We collect here the formation energy, mean nearest-neighbour distance and density of 7 crystals of space group P6/mmm. Each value was computed with revPBE using GPAW 26.7.0.

| crystal | formation energy (eV/atom) | mean nearest-neighbour distance (Å) | density (g/cm³) |
|---|---|---|---|
| ScP2 | -0.48 | 2.561 | 3.5 |
| ScB2 | -0.83 | 2.061 | 3.6 |
| ScC2 | 0.39 | 1.903 | 4.5 |
| CaPt5 | -0.52 | 2.782 | 14.9 |
| LiPt5 | -0.13 | 2.742 | 15.0 |
| YPt5 | -0.67 | 2.765 | 15.8 |
| LaPt5 | -0.75 | 2.804 | 16.0 |

Where the mean nearest-neighbour distance is larger, the density is usually higher as well. One exception concerns ScP2 and ScC2. Of the two, ScP2 has the larger mean nearest-neighbour distance, at 2.561 Å compared with 1.903 Å. Its density of 3.5 g/cm³ is nevertheless lower than the 4.5 g/cm³ found for ScC2. LaPt5 shows the largest mean nearest-neighbour distance in the table, with 2.804 Å. ScC2 lies at the other end, with 1.903 Å.